### Density, formation energy and mean nearest-neighbour distance for a set of crystals of space group I-4 that contain oxygen

We report the density, formation energy and mean nearest-neighbour distance of 13 crystals of space group I-4 that contain oxygen, calculated at the MACE-MPA-0 level with MACE. The mean atomic mass is set by the formula, not by the calculations.

```
crystal     density (g/cm³)  formation energy (eV/atom)  mean atomic mass (u)  mean nearest-neighbour distance (Å)
BaZrHfSnO6            7.061                      -3.001                    62                               2.2245
Zr2HfGeO8             6.892                      -3.146                    47                               1.9552
SrZrNbPbO6            6.749                      -2.735                    57                               2.1864
LaScTaNbO8            6.262                      -3.229                    49                               1.9733
Cd4SiGeO8             5.467                      -1.727                    48                               1.8649
SrMgZrSnO6            5.287                      -2.662                    42                               2.1479
SrCaZrTiO6            4.661                      -3.315                    36                               2.1052
BSbO4                 4.001                      -1.812                    33                               1.5529
SnO2                  3.404                      -1.476                    50                               1.9681
BAsO4                 3.360                      -1.845                    25                               1.5220
SnSiO4                3.136                      -2.220                    35                               1.6946
NaLiB2O4              2.924                      -2.376                    14                               1.6667
BPO4                  2.645                      -2.484                    18                               1.4829
```

The mean atomic mass and the mean nearest-neighbour distance broadly rise together: where the mean atomic mass is higher, the mean nearest-neighbour distance is mostly larger. The trend does not hold for Cd4SiGeO8 and SrCaZrTiO6. Although Cd4SiGeO8 has the higher mean atomic mass (48 u versus 36 u), its mean nearest-neighbour distance of 1.8649 Å is smaller than the 2.1052 Å of SrCaZrTiO6. SnO2 and SrMgZrSnO6 do not follow the tendency either, since SnO2 has the higher mean atomic mass (50 u vs. 42 u) while its mean nearest-neighbour distance is smaller than that of SrMgZrSnO6 (1.9681 Å vs. 2.1479 Å). The mean nearest-neighbour distance ranges from 1.4829 Å for BPO4 to 2.2245 Å for BaZrHfSnO6. The series BPO4 1.4829 Å, BAsO4 1.5220 Å, BSbO4 1.5529 Å shows a mean nearest-neighbour distance that increases at every step down the group.